The table lists 11 point defects in crystals that contain gallium with their maximum atomic spin moment and change in volume per atom. We calculated these values with r2SCAN, using VASP 6.6.1.

| crystal | crystal structure | defect | max. spin moment of an atom (μB) | change in volume (%) |
|---|---|---|---|---|
| Al5GaAs3P3 | P3m1 | O-doped, cell of 36 atoms | 0.142 | -2.040 |
| AlGa2In2P5 | R3m | Ru-doped, cell of 30 atoms | 0.515 | -0.563 |
| GaFe3 | Fm-3m | Ge-doped, cell of 32 atoms | 2.638 | -0.282 |
| AlGaIn2N4 | I-4 | 12.5% Cd | 0.160 | 0.370 |
| GaAgTe2 | I-42d | Ti-doped, cell of 32 atoms | 0.889 | 0.591 |
| ScAl2GaO6 | Imm2 | N-doped, cell of 40 atoms | 0.565 | 0.913 |
| MnGa | P4/mmm | 25% Mo, +1.5% biaxial strain in the (001) plane | 3.461 | 2.861 |
| Ga2In3N5 | R3m | Si-doped, cell of 30 atoms | 0.198 | 4.182 |
| ZnGa2S4 | I-4 | Sb-doped, cell of 35 atoms | 0.262 | 4.505 |
| ScZnGaO4 | R3m | P-doped, cell of 28 atoms | 0.347 | 4.634 |
| Al2GaF9 | Cmmm | S-doped, cell of 24 atoms | 0.564 | 5.122 |

The maximum atomic spin moment reaches its maximum of 3.461 μB for MnGa with 25% Mo. Its minimum, 0.142 μB, belongs to O-doped Al5GaAs3P3. In this set, the change in volume per atom does not follow the maximum atomic spin moment in any clear way.